Crystals that contain gallium, calculated transverse speed of sound, Poisson's ratio, bulk modulus and Young's modulus

The table lists transverse speed of sound, Poisson's ratio, bulk modulus and Young's modulus for 9 crystals that contain gallium, calculated with PBE+D3(BJ) in SIESTA.

```
crystal        structure  transverse speed of sound (km/s)  Poisson's ratio  bulk modulus (GPa)  Young's modulus (GPa)
GaInAsN       I2_12_12_1                               2.5           0.3058                  86                    100
Ga4AsP3            P-43m                               3.3           0.2363                  73                    116
Ga2AsP             P-4m2                               3.2           0.2429                  75                    115
GaAs         zinc blende                               2.8           0.2469                  65                     98
Ga4As3P            P-43m                               3.0           0.2438                  73                    113
Ga4SbAsP2          P-42m                               3.0           0.2406                  66                    103
GaP          zinc blende                               3.7           0.2377                  86                    136
AlGa2In2Sb5         Imm2                               2.2           0.2685                  46                     64
AlGaIn2O6          P-6m2                               3.6           0.3070                 173                    200
```

- In most cases a crystal with a higher Young's modulus also has a higher transverse speed of sound.
- The trend does not hold for GaInAsN and GaAs. GaInAsN has the higher Young's modulus, 100 GPa against 98 GPa, but its transverse speed of sound is lower, 2.5 km/s against 2.8 km/s.
- The mean transverse speed of sound is 3.2 km/s among the 5 crystals that contain phosphorus and 2.8 km/s among the others.